# Surface energy, mean nearest-neighbour distance and density of states near the Fermi level across a set of films that contain ruthenium

The table below lists the calculated surface energy, mean nearest-neighbour distance and density of states near the Fermi level of 20 films that contain ruthenium, obtained with PBEsol in the unnamed code.

| crystal | crystal structure | film | surface energy (J/m²) | mean nearest-neighbour distance (Å) | DOS within 0.2 eV of the Fermi level (states/eV per atom) |
|---|---|---|---|---|---|
| PdRuGe2(100) | P2_1 | 9.7 Å | 1.1 | 2.503 | 0.336 |
| Al5Cu3Ru2(100) | C2/m | 12.1 Å | 2.3 | 2.476 | 0.446 |
| BaRu2O6(11-20) | P-31m | 7.9 Å | 0.8 | 1.925 | 0.468 |
| Al5Ni2PtRu2(110) | P4/mmm | 6.4 Å | 1.9 | 2.486 | 0.515 |
| CoRuSiGe(100) | P2_1 | 9.2 Å | 2.2 | 2.318 | 0.528 |
| SrRu2As2(100) | I4/mmm | 6.2 Å | 1.6 | 2.555 | 0.593 |
| Zn3Ru(100) | I4/mmm | 7.4 Å | 1.9 | 2.543 | 0.629 |
| Al3Ru4Mo(100) | I4/mmm | 10.6 Å | 2.7 | 2.548 | 0.692 |
| Ga4Ru3(001) | C2/m | 14.3 Å | 1.6 | 2.488 | 0.817 |
| Al4Co3Ni2Ru3(100) | P2/m | 12.1 Å | 2.4 | 2.443 | 1.000 |
| IrRu(100) | C2/m | 17.5 Å | 2.8 | 2.643 | 1.054 |
| RuWO4(010) | Cmmm | 3.4 Å | 0.9 | 1.932 | 1.056 |
| V2CoRuGe2(100) | Pmn2_1 | 5.7 Å | 2.1 | 2.364 | 1.066 |
| Al3CoRhRu(010) | Amm2 | 4.1 Å | 2.6 | 2.499 | 1.106 |
| Co3IrRu2(10-10) | P-3m1 | 4.5 Å | 2.9 | 2.426 | 1.433 |
| Co4Ru(001) | C2/m | 15.8 Å | 3.1 | 2.425 | 1.492 |
| Co2RhRu2(11-20) | R3m | 7.8 Å | 2.9 | 2.447 | 1.495 |
| PtRu3(100) | Imm2 | 5.4 Å | 3.3 | 2.524 | 1.504 |
| Co6Ru(100) | C2/m | 11.7 Å | 3.2 | 2.415 | 1.504 |
| PdRu3(111) | Cu3Au type | 8.7 Å | 2.5 | 2.587 | 1.523 |

At one end of the range sits PtRu3(100), with a surface energy of 3.3 J/m². At the other end is BaRu2O6(11-20), with 0.8 J/m². The density of states near the Fermi level and the surface energy tend to rise together, with a higher density of states near the Fermi level generally accompanied by a higher surface energy. RuWO4(010) does not fit this tendency: its density of states near the Fermi level is higher than that of Al5Cu3Ru2(100) (1.056 states/eV per atom against 0.446 states/eV per atom), yet its surface energy is lower (0.9 J/m² against 2.3 J/m²). Although IrRu(100) and RuWO4(010) are almost identical in density of states near the Fermi level (1.054 states/eV per atom versus 1.056 states/eV per atom), they differ noticeably in surface energy (2.8 J/m² versus 0.9 J/m²). The 8 crystals that contain cobalt have a mean surface energy of 2.7 J/m², compared with 1.9 J/m² for the rest.